The table below lists the lattice parameter a and formation energy of 16 crystals of space group P-62m, all calculated with PBE+D3(BJ) in Quantum ESPRESSO 7.5.

```
crystal        a (Å)  formation energy (eV/atom)
AlB5N6        4.5267                      -1.090
AlGa2B3P3N3   5.5184                      -0.197
AlB5Sb6       6.6439                       0.877
Al2GaB3P3N3   5.4947                      -0.322
Sr2H3NO6      6.6269                      -1.656
Al3B3Sb2PN3   5.8057                       0.017
Cu4C2N3F3     4.6969                       0.357
Au4C2N3F3     4.9031                       0.546
Al2GaB3As3N3  5.6572                      -0.066
AlGa2B3As3N3  5.6790                       0.048
Ba2H3NO6      6.9756                      -1.625
Ag4C2N3F3     5.0897                       0.408
Al3B3SbP2N3   5.6235                      -0.244
AlB5As6       6.0617                       0.489
AlB5P6        5.7585                       0.120
Li4C2N3F3     4.8214                      -0.436
```

Of all the crystals in the table, AlB5Sb6 has the highest formation energy, 0.877 eV/atom, and Sr2H3NO6 the lowest, -1.656 eV/atom. Sorting the crystals by lattice parameter a leaves the formation energy scattered, so within this table the two are not clearly related. Taking the 13 crystals that contain nitrogen as one group, we find a mean formation energy of -0.328 eV/atom, and for all other crystals 0.495 eV/atom.